For 12 crystals that contain niobium, the density and volume per atom were calculated with PBEsol using GPAW and are given below. The mean atomic mass is not a calculated result but follows from the chemical formula.

```
crystal             density (g/cm³)  volume per atom (Å³)  mean atomic mass (u)
NbSi3C4 (P-4m2)                4.14                  11.3                    28
NbInGe2O8 (I-4m2)              5.79                  11.5                    40
ZrTiNb2O8 (Pmm2)               6.07                  10.3                    38
Y2ZrNb (Pmm2)                  6.18                  24.3                    90
NbAlN2 (R-3m)                  6.53                   9.4                    37
Ti3NbGe4 (Pmmm)                6.93                  15.8                    66
NbN (rock salt)                8.50                  10.4                    53
NbMnCo3Cu3 (P-4m2)             9.11                  11.7                    64
Nb2CuRu (I4/mmm)               9.77                  14.9                    88
NbCo2Ru (P4/mmm)              10.35                  12.5                    78
Ta2Nb3VN6 (P3m1)              10.42                  10.3                    65
Ta5Nb (P2/m)                  15.63                  17.7                   166
```

A higher mean atomic mass mostly goes with a higher density. Y2ZrNb departs from this trend: its mean atomic mass of 90 u exceeds the 64 u of NbMnCo3Cu3, yet its density of 6.18 g/cm³ is lower than the 9.11 g/cm³ of NbMnCo3Cu3.

Y2ZrNb is the less dense of the two despite its heavier atoms, because they occupy more space: 24.3 Å³ per atom against 11.7 Å³ for NbMnCo3Cu3. The comparison of NbInGe2O8 with NbAlN2 shows the same kind of deviation, as NbInGe2O8 has a higher mean atomic mass, 40 u compared with 37 u, and nevertheless a lower density, 5.79 g/cm³ compared with 6.53 g/cm³. Comparing NbInGe2O8 with NbAlN2, the former has the heavier atoms yet the lower density. The difference in volume per atom, 11.5 Å³ versus 9.4 Å³, explains this. At the extremes of density lie Ta5Nb, with 15.63 g/cm³, and NbSi3C4, with 4.14 g/cm³.